### Defect formation energy and maximum gap near the Fermi level in point defects in crystals that contain mercury

The table below lists the defect formation energy and maximum gap near the Fermi level of 16 point defects in crystals that contain mercury. I calculated all values with PBEsol in VASP.

```
crystal      crystal structure                                                                      defect  defect formation energy (eV)  max. gap near the Fermi level (eV)
ZnCdHgS3                  P3m1                                            F interstitial, cell of 25 atoms                        −1.224                                0.64
Cd3HgTe4                    Pm                                         Cd-on-Hg antisite, cell of 32 atoms                        −0.500                                0.35
ZnCd2HgS4                 P3m1                                         Cd-on-Zn antisite, cell of 32 atoms                         0.167                                0.53
ZnHg2Te3                    C2  Hg-on-Zn antisite, −2% biaxial strain in the (100) plane, cell of 24 atoms                         0.391                                0.29
CdHg2S3                   P3m1                                            S interstitial, cell of 25 atoms                         1.408                                0.33
Cd2HgTe3                 I-4m2                                                Hg vacancy, cell of 29 atoms                         1.820                                0.37
Cd5HgS6                     Pm                                   S vacancy (site 3 of 6), cell of 23 atoms                         1.974                                1.00
CdHgS2                    P3m1                                   S vacancy (site 5 of 6), cell of 35 atoms                         2.075                                0.38
ZnHgSeSO8                   Pm                                   O vacancy (site 3 of 6), cell of 23 atoms                         2.541                                1.83
Zn3HgS4                  P-4m2       Hg vacancy, +1.2% biaxial strain in the (001) plane, cell of 31 atoms                         2.547                                1.36
Cd7HgTe2Se6               Amm2                                  Se vacancy (site 4 of 4), cell of 31 atoms                         2.614                                0.71
Cd3HgSe4                   R3m                                  Se vacancy (site 1 of 4), cell of 31 atoms                         2.761                                0.46
ZnCdHgSe3                 Imm2                                                Zn vacancy, cell of 29 atoms                         2.953                                0.26
MgZn3HgS5                  R3m                                  S vacancy (next to 4 Zn), cell of 29 atoms                         3.699                                1.13
Cd2HgS3                   P3m1                                  Cd vacancy (site 1 of 4), cell of 35 atoms                         3.745                                0.43
Zn3Hg2S5                   R3m                            Hg-on-S antisite (site 2 of 5), cell of 30 atoms                         3.982                                0.47
```

In this table I find no clear connection between the defect formation energy and the maximum gap near the Fermi level. I find the S vacancy in MgZn3HgS5 and the Cd vacancy in Cd2HgS3 close in defect formation energy (3.699 eV and 3.745 eV) but well apart in maximum gap near the Fermi level (1.13 eV and 0.43 eV). If I sort the table by defect formation energy, the Hg-on-S antisite in Zn3Hg2S5 comes out on top at 3.982 eV and the F interstitial in ZnCdHgS3 at the bottom at −1.224 eV.

The defects are neutral, and their energies are for atoms exchanged with the pure elements.